Below are calculated values of the mean nearest-neighbour distance and density for 8 crystals that contain copper. The method is MACE-MPA-0, and the program is MACE 0.3.16. The column with the mean atomic mass is not a computed result. It is derived from the formula.

| crystal | structure | mean nearest-neighbour distance (Å) | density (g/cm³) | mean atomic mass (u) |
|---|---|---|---|---|
| CoCu2Au3Sn6 | P-3m1 | 2.6795 | 9.75 | 124 |
| TlCuSe2 | I-42d | 2.5129 | 6.65 | 106 |
| Hf2Al3Cu | Cm | 2.5908 | 8.20 | 84 |
| Cu3AsSe4 | I-42m | 2.4216 | 5.43 | 73 |
| NbCoCu | Imma | 2.5156 | 9.08 | 72 |
| Al8CuPtIr2 | C222 | 2.5789 | 7.55 | 72 |
| CeCu2Si2 | I4/mmm | 2.5425 | 6.50 | 65 |
| Al3GaCu4O8 | P-3m1 | 1.8935 | 5.23 | 33 |

Most crystals with a higher density also have a larger mean nearest-neighbour distance. The rule is not strict. NbCoCu does not fit the pattern when set beside Al8CuPtIr2. Its density is higher (9.08 g/cm³ against 7.55 g/cm³). Its mean nearest-neighbour distance is smaller (2.5156 Å against 2.5789 Å). The mean nearest-neighbour distance of CoCu2Au3Sn6 is 2.6795 Å, the largest in the table. The mean nearest-neighbour distance of Al3GaCu4O8 is 1.8935 Å, the smallest.